**Values of degree of spin polarisation near the Fermi level and maximum atomic spin moment for crystals that contain tungsten**

The following table covers 8 crystals that contain tungsten. It shows their calculated degree of spin polarisation near the Fermi level and maximum atomic spin moment, obtained with LDA in SIESTA 5.4.2. The atomic positions and cell shapes had already been relaxed with PBEsol. The present calculations start from those structures. The mean atomic mass is not a calculated result. It follows directly from the formula of each crystal.

| crystal | degree of spin polarisation (%) | max. spin moment of an atom (μB) | mean atomic mass (u) |
|---|---|---|---|
| VWSe4 (Cmmm) | 9.7 | 0.31 | 91.8 |
| Co3W3SiGe2 (P-62m) | 10.6 | 0.21 | 100.2 |
| MnFeW4B4 (P4/m) | 12.1 | 1.55 | 88.9 |
| CoW5 (Cmmm) | 17.8 | 1.03 | 163.0 |
| Fe3W (Cu3Au type) | 33.4 | 0.55 | 87.8 |
| FeCo3Cu3W (P-4m2) | 43.4 | 2.71 | 75.9 |
| VW4N5 (I4/m) | 54.8 | 1.64 | 85.6 |
| Ba2CoWO6 (Fm-3m) | 99.7 | 2.53 | 61.3 |

The maximum atomic spin moment is largest for FeCo3Cu3W (2.71 μB) and smallest for Co3W3SiGe2 (0.21 μB). On the whole, a larger maximum atomic spin moment goes with a higher degree of spin polarisation near the Fermi level in this table. A few crystals may not follow this. MnFeW4B4 and Fe3W go against this tendency. MnFeW4B4 has the larger maximum atomic spin moment of the two (1.55 μB and 0.55 μB), but its degree of spin polarisation near the Fermi level of 12.1 % is lower than that of Fe3W, which is 33.4 %.